Fermi velocity and density of states near the Fermi level across crystals that contain gold

The table below lists the Fermi velocity and density of states near the Fermi level of 14 crystals that contain gold, calculated with r2SCAN in GPAW 26.7.0. The atomic positions and cell shapes had already been relaxed with PBEsol, not with the method used for these calculations. Keep in mind that the mean atomic mass is taken from the formula and is not an output of the calculations.

```
crystal	structure	mean atomic mass (u)	mean Fermi velocity (×10⁵ m/s)	DOS within 0.2 eV of the Fermi level (states/eV per atom)
InAu	R-3m	155.89	13.1	0.340
BeAu2	I4/mmm	134.32	11.8	0.232
InAgAu	half-Heusler	139.89	11.7	0.374
InCuAu	half-Heusler	125.11	11.4	0.378
AuSnBi	P3m1	174.89	11.3	0.445
MgAuSn	half-Heusler	113.33	10.4	0.332
Al2CuAu	P-3m1	78.62	10.2	0.362
Au3Pd	I4/mmm	174.33	10.0	0.298
GaAuAsP	P3m1	93.15	6.1	0.476
AuPt3	Cu3Au type	195.55	4.4	0.935
AuPt3	Cmmm	195.55	4.2	1.084
Ni2Au	I4/mmm	104.79	3.3	0.935
TiAu2	I4/mmm	147.27	3.2	0.443
HfAu2	I4/mmm	190.81	3.1	0.457
```

The highest Fermi velocity in the table, 13.1 ×10⁵ m/s, is found for InAu. At the other end, HfAu2 has the lowest Fermi velocity, 3.1 ×10⁵ m/s. Where the density of states near the Fermi level is higher, the Fermi velocity is usually lower. InAgAu goes against the trend when set beside Au3Pd. Its density of states near the Fermi level is higher, 0.374 states/eV per atom against 0.298 states/eV per atom, while its Fermi velocity is higher, 11.7 ×10⁵ m/s against 10.0 ×10⁵ m/s.